We calculated the mean nearest-neighbour distance and band gap of 8 crystals of space group P4/mmm that contain fluorine with r2SCAN+D3(BJ), using GPAW. The results are collected in the table. Unlike the other columns, the mean atomic mass is taken from the formula, not from the calculations.

| crystal | mean nearest-neighbour distance (Å) | mean atomic mass (u) | band gap (eV) |
|---|---|---|---|
| Na2HF | 2.32 | 16.50 | 4.335 |
| K2CdCl2F2 | 2.52 | 42.79 | 4.125 |
| CsNaF2 | 2.79 | 48.47 | 4.662 |
| CsKF2 | 2.85 | 52.50 | 5.773 |
| Cs2CdCl2F2 | 2.63 | 69.59 | 4.090 |
| CsAgF2 | 2.73 | 69.69 | 1.950 |
| CsTlF2 | 2.88 | 93.82 | 3.373 |
| CsPbIF2 | 2.84 | 101.00 | 2.353 |

There is a tendency for the mean atomic mass to be higher when the mean nearest-neighbour distance is larger. The tendency does not hold for CsNaF2 and Cs2CdCl2F2. With 2.79 Å against 2.63 Å, CsNaF2 has the larger mean nearest-neighbour distance, but with 48.47 u against 69.59 u, its mean atomic mass is lower. CsKF2 and CsPbIF2 have nearly the same mean nearest-neighbour distance (2.85 Å and 2.84 Å) but clearly different mean atomic mass (52.50 u and 101.00 u). No crystal in the table exceeds the mean nearest-neighbour distance of CsTlF2, which is 2.88 Å, and none falls below that of Na2HF, which is 2.32 Å.